# A look at crystals that contain nickel through their densities

Using MACE and the MACE-MPA-0 method, we computed the densities for 10 crystals that contain nickel, and the table gathers them in one place. Unlike the other columns, the mean atomic mass requires no calculation of the crystal. The formula alone fixes it.

```
crystal,density (g/cm³),mean atomic mass (u)
Al6NiCu (P-6m2),3.9,35.52
MgFe4NiO8 (R3m),4.6,31.03
CaNiAuP2 (I-4m2),7.1,71.54
Fe2CoNi (P3m1),8.2,57.33
Ni5Ge3 (Cmmm),8.7,63.92
Co4NiPdPt2O8 (C2/m),8.9,57.44
GdCo3Ni2 (Cmmm),9.0,75.24
HfNiSiGe (Pmn2_1),9.1,84.47
HfTiNi6 (P-6m2),9.7,72.31
NiPd5C2 (C2),9.8,76.85
```

- As a rule of thumb, the mean atomic mass follows the density here. A crystal whose density is higher mostly has a mean atomic mass that is higher.
- Compare Co4NiPdPt2O8 and CaNiAuP2: the density is higher for Co4NiPdPt2O8 (8.9 g/cm³, against 7.1 g/cm³), while the mean atomic mass is lower (57.44 u, against 71.54 u).
- Of the two, CaNiAuP2 is the less dense even though its atoms are heavier. The explanation lies entirely in the space they occupy: 16.82 Å³ per atom in CaNiAuP2, against 10.75 Å³ in Co4NiPdPt2O8.